The electron affinity and band gap of films with (100) faces that contain sulfur

This table gathers electron affinity and band gap for 6 films with (100) faces that contain sulfur. All of them came from LDA calculations run in Quantum ESPRESSO.

```json
[
  {"crystal": "Zn5TeS4(100)", "crystal structure": "I-4m2", "film": "7.7 Å", "electron affinity (eV)": 3.8, "band gap (eV)": 1.4},
  {"crystal": "BeGaAgS3(100)", "crystal structure": "P-1", "film": "14.6 Å", "electron affinity (eV)": 5.6, "band gap (eV)": 0.9},
  {"crystal": "Cd2SeS(100)", "crystal structure": "Pmn2_1", "film": "6.2 Å", "electron affinity (eV)": 4.3, "band gap (eV)": 1.8},
  {"crystal": "Sc2SeS2(100)", "crystal structure": "I-4m2", "film": "7.6 Å", "electron affinity (eV)": 5.4, "band gap (eV)": 0.5},
  {"crystal": "Zr2TeSO2(100)", "crystal structure": "P2_1", "film": "5.8 Å", "electron affinity (eV)": 4.3, "band gap (eV)": 0.9},
  {"crystal": "LiAgS(100)", "crystal structure": "Cmcm", "film": "9.0 Å", "electron affinity (eV)": 3.4, "band gap (eV)": 2.0}
]
```

Broadly, the crystals with the larger electron affinities were those with the smaller band gaps. A counterexample came from BeGaAgS3(100) and Sc2SeS2(100): with 5.6 eV the electron affinity of BeGaAgS3(100) was larger than the 5.4 eV of Sc2SeS2(100), but its band gap of 0.9 eV was larger than 0.5 eV.